Here 9 films with (110) faces are listed with minimum direct gap and ionisation energy. These values were calculated in VASP 6.6.1 with PBE+rVV10L. These calculations start from structures relaxed with PBE.

\begin{tabular}{lrrrr}
\hline
crystal & crystal structure & film & minimum direct gap (eV) & ionisation energy (eV) \\
\hline
BAs(110) & zinc blende & 20.4 Å & 1.49 & 5.10 \\
K2IBr(110) & P4/mmm & 5.9 Å & 3.29 & 5.29 \\
CsI(110) & CsCl type & 16.5 Å & 3.25 & 4.96 \\
GaSb(110) & zinc blende & 13.2 Å & 0.51 & 4.49 \\
KNaCl2(110) & – & 8 Å, K at the surface & 4.27 & 5.60 \\
NaLiCl2(110) & – & 8 Å, Li at the surface & 4.46 & 6.88 \\
NaLaO2(110) & I4\_1/amd & 5.1 Å & 1.07 & 3.09 \\
BaSrO2(110) & P4/mmm & 13.6 Å & 1.85 & 3.13 \\
NaCl(110) & – & 8 Å, Na at the surface & 4.22 & 6.36 \\
\hline
\end{tabular}

The minimum direct gap ranges from 0.51 eV for GaSb(110) to 4.46 eV for NaLiCl2(110). Where the minimum direct gap is larger, the ionisation energy is usually higher too. Compare CsI(110) with BAs(110). The minimum direct gap of CsI(110) is larger: 3.25 eV against 1.49 eV. The ionisation energy of CsI(110) is lower: 4.96 eV against 5.10 eV. Crystals that contain chlorine number 3. Their minimum direct gap averages 4.32 eV. The rest average 1.91 eV.